For this exercise we took 8 crystals that contain aluminium and calculated their Fermi velocity and density of states near the Fermi level with SCAN, using VASP. The results are in the table. All structures had been relaxed with r2SCAN before we ran the calculations described here. The mean atomic mass in the table was not a result of the calculations. It followed directly from the chemical formula.

```
crystal,structure,mean atomic mass (u),mean Fermi velocity (×10⁵ m/s),DOS within 0.2 eV of the Fermi level (states/eV per atom)
AlMoN2,P-3m1,37.7,6.4,0.277
TaAlCoCu,Pmm2,82.6,3.7,0.577
AlAg,R-3m,67.4,9.7,0.325
Al2Cu,CdI2 type,39.2,9.7,0.255
AlNi,R-3m,42.8,6.5,0.389
TaAlNiAg,F-43m,93.6,4.7,0.465
AlWMo2,P2/m,100.7,4.4,0.633
TaAlRhRu,P4mm,103.0,4.6,0.538
```

Of all the crystals, AlWMo2 had the highest density of states near the Fermi level (0.633 states/eV per atom), while Al2Cu had the lowest (0.255 states/eV per atom). As a rule, a higher Fermi velocity went along with a lower density of states near the Fermi level in this table. The rule was a tendency, and it had exceptions. The trend breaks for AlAg and AlMoN2. Although the Fermi velocity of AlAg is higher (9.7 ×10⁵ m/s, compared with 6.4 ×10⁵ m/s for AlMoN2), the density of states near the Fermi level of AlAg is higher (0.325 states/eV per atom, compared with 0.277 states/eV per atom). It was also useful to average by group. For the 3 crystals that contain tantalum, the mean density of states near the Fermi level came to 0.527 states/eV per atom, compared with 0.376 states/eV per atom for the remaining crystals.